# Crystals of space group P3m1 and their calculated maximum zone-centre phonon frequency without LO shift, minimum optical phonon frequency, lattice parameter a and density

The table below lists the maximum zone-centre phonon frequency without LO shift, minimum optical phonon frequency, lattice parameter a and density of 7 crystals of space group P3m1, all calculated with Tersoff in LAMMPS.

| crystal | max. phonon at Γ, no LO shift (cm⁻¹) | min. optical phonon at Γ (cm⁻¹) | a (Å) | density (g/cm³) |
|---|---|---|---|---|
| SiC2 | 1342.9 | 280 | 2.9577 | 3.18 |
| Si3Ge | 517.7 | 144 | 3.8801 | 3.16 |
| Si2Ge | 512.9 | 107 | 3.8929 | 3.42 |
| Si5Ge3 | 510.9 | 81 | 3.8993 | 3.55 |
| Si7Ge5 | 521.3 | 60 | 3.9059 | 3.68 |
| SiGe5 | 425.0 | 94 | 3.9727 | 4.89 |
| SiGe7 | 424.3 | 75 | 3.9795 | 5.00 |

In general, a larger lattice parameter a goes along with a higher density in this set. Si3Ge and SiC2 go against this: Si3Ge has the larger lattice parameter a of the two (3.8801 Å against 2.9577 Å), yet its density is lower (3.16 g/cm³ against 3.18 g/cm³). Of all the crystals in the table, SiGe7 shows the largest lattice parameter a (3.9795 Å) and SiC2 the smallest (2.9577 Å).